The following table gives the mean nearest-neighbour distance and band gap for 11 crystals of two elements. These values come from r2SCAN+D3(BJ) calculations carried out in VASP. The mean atomic mass follows from the formula alone and does not depend on the calculations.

| crystal | structure | mean nearest-neighbour distance (Å) | band gap (eV) | mean atomic mass (u) |
|---|---|---|---|---|
| AlCl3 | C2/m | 2.32 | 5.9 | 33.3 |
| BaI2 | CdI2 type | 3.46 | 4.0 | 130.4 |
| HS | P4_12_12 | 1.35 | 3.9 | 16.5 |
| RuO4 | C2/c | 1.69 | 2.6 | 33.0 |
| ZnSe | wurtzite | 2.44 | 2.0 | 72.2 |
| Mg2Ge | antifluorite | 2.73 | 0.4 | 40.4 |
| HgS | P6_3mc | 2.56 | 0.0 | 116.3 |
| SnTe2 | CdI2 type | 3.02 | 0.0 | 124.6 |
| CuSe | Cmcm | 2.34 | 0.0 | 71.3 |
| TiS2 | Pa-3 | 2.45 | 0.0 | 37.3 |
| TiS2 | P6_3/mmc | 2.43 | 0.0 | 37.3 |

Crystals with a larger mean nearest-neighbour distance tend to have a higher mean atomic mass as well. Compared with CuSe, TiS2 (Pa-3) has a larger mean nearest-neighbour distance (2.45 Å against 2.34 Å) but a lower mean atomic mass (37.3 u against 71.3 u), contrary to the trend.